### Calculated band gaps of crystals of three elements

Below are the band gaps of 12 crystals of three elements. They were calculated, not measured. The method was PBE, and the program was the unnamed code. The mean atomic mass was taken from the formula. The calculations do not affect it.

| crystal | structure | band gap (eV) | mean atomic mass (u) |
|---|---|---|---|
| GeSb2Te4 | P6mm | 0.00 | 118.1 |
| Mg3Zn2O5 | I4/mmm | 2.06 | 28.4 |
| AlB2As3 | P6_3mc | 0.17 | 45.6 |
| Ta2SbN | R-3m | 0.00 | 124.4 |
| GeSn5Se6 | P4/mmm | 0.27 | 95.0 |
| K3CO | Pm-3m | 0.29 | 29.1 |
| GaInP2 | Immm | 0.00 | 61.6 |
| ZnCd2S3 | P6_3mc | 1.18 | 64.4 |
| Na3TlCl4 | I4/mmm | 3.18 | 51.9 |
| TiNbAs6 | Fm-3m | 0.00 | 73.8 |
| Ga2InO | P4/mmm | 0.00 | 67.6 |
| ScAlN2 | I4_1/amd | 0.98 | 25.0 |

Crystals with a larger band gap mostly have a lower mean atomic mass. Compare GeSn5Se6 with GaInP2. GeSn5Se6 has the larger band gap of the two, 0.27 eV against 0.00 eV. Its mean atomic mass is still higher, 95.0 u against 61.6 u. This pair is an exception.